The table below gives the maximum shift of a host atom and defect formation energy of 11 point defects in crystals that contain copper, which I calculated with MACE-MPA-0+D3(BJ) in MACE 0.3.16.

```json
[
  {"crystal": "TiCdCu2S4", "crystal structure": "I-42m", "defect": "Ti interstitial, cell of 33 atoms", "max. shift of a host atom (Å)": 0.291, "defect formation energy (eV)": -0.7},
  {"crystal": "Al2CuAgSe4", "crystal structure": "I-4", "defect": "Cu vacancy, cell of 31 atoms", "max. shift of a host atom (Å)": 0.144, "defect formation energy (eV)": -0.1},
  {"crystal": "In2CuAgSe4", "crystal structure": "I-4", "defect": "Cu-on-Ag antisite, cell of 32 atoms", "max. shift of a host atom (Å)": 0.183, "defect formation energy (eV)": 0.0},
  {"crystal": "MgCu2SnTe4", "crystal structure": "I-4", "defect": "Cu vacancy (site 2 of 2), cell of 31 atoms", "max. shift of a host atom (Å)": 0.183, "defect formation energy (eV)": 0.3},
  {"crystal": "Cu3N", "crystal structure": "ReO3 type", "defect": "N vacancy, cell of 31 atoms", "max. shift of a host atom (Å)": 0.119, "defect formation energy (eV)": 0.5},
  {"crystal": "GaInCu2O4", "crystal structure": "P-3m1", "defect": "Cu vacancy, cell of 31 atoms", "max. shift of a host atom (Å)": 0.056, "defect formation energy (eV)": 0.8},
  {"crystal": "CuScO2", "crystal structure": "P6_3/mmc", "defect": "Cu vacancy, cell of 31 atoms", "max. shift of a host atom (Å)": 0.063, "defect formation energy (eV)": 1.0},
  {"crystal": "Cu2ZnSnS4", "crystal structure": "I-42m", "defect": "Cu-on-Sn antisite, cell of 32 atoms", "max. shift of a host atom (Å)": 0.170, "defect formation energy (eV)": 1.4},
  {"crystal": "La3CuGeSe7", "crystal structure": "P6_3", "defect": "Se vacancy (site 3 of 3), cell of 23 atoms", "max. shift of a host atom (Å)": 0.398, "defect formation energy (eV)": 1.8},
  {"crystal": "Cu2HgGeS4", "crystal structure": "I-42m", "defect": "S vacancy, +1.5% biaxial strain in the (001) plane, cell of 31 atoms", "max. shift of a host atom (Å)": 1.319, "defect formation energy (eV)": 1.8},
  {"crystal": "AlGaCu2O4", "crystal structure": "P-3m1", "defect": "Ga-on-Al antisite, cell of 32 atoms", "max. shift of a host atom (Å)": 0.058, "defect formation energy (eV)": 3.1}
]
```

For these crystals, maximum shift of a host atom and defect formation energy appear unrelated. I find a mean maximum shift of a host atom of 0.593 Å for the 3 crystals that contain sulfur and of 0.150 Å for the remainder.